Calculations with PBE in CP2K provided the band gap and effective hole mass of the 10 crystals that contain gallium collected in the following table.

```
crystal             band gap (eV)  hole mass (mₑ)
GaBiO3 (R32)                 1.42            1.14
LuYGaN3 (Imm2)               1.05            0.37
LaLuGa2O6 (P4/mmm)           3.02            0.83
Ga5AsP4 (R3m)                1.05            0.18
Y3Ga2InN6 (Cm)               1.35            0.66
Ga5InN6 (Pm)                 0.89            0.29
LaGa3B4O12 (R32)             4.19            3.27
AlGa2N3 (Cm)                 2.31            0.62
ScAl2GaO6 (P2_1/c)           2.55            1.37
LuGaAg2O4 (P1)               1.06            2.14
```

The band gap ranges from 0.89 eV for Ga5InN6 to 4.19 eV for LaGa3B4O12. The table shows a tendency for the band gap to increase along with the effective hole mass, such that crystals with a larger effective hole mass mostly have a larger band gap. LuGaAg2O4 and LaLuGa2O6 do not follow the tendency. The effective hole mass is 2.14 mₑ for LuGaAg2O4 and 0.83 mₑ for LaLuGa2O6, so larger for LuGaAg2O4, while the band gap of LuGaAg2O4 (1.06 eV) is smaller than that of LaLuGa2O6 (3.02 eV).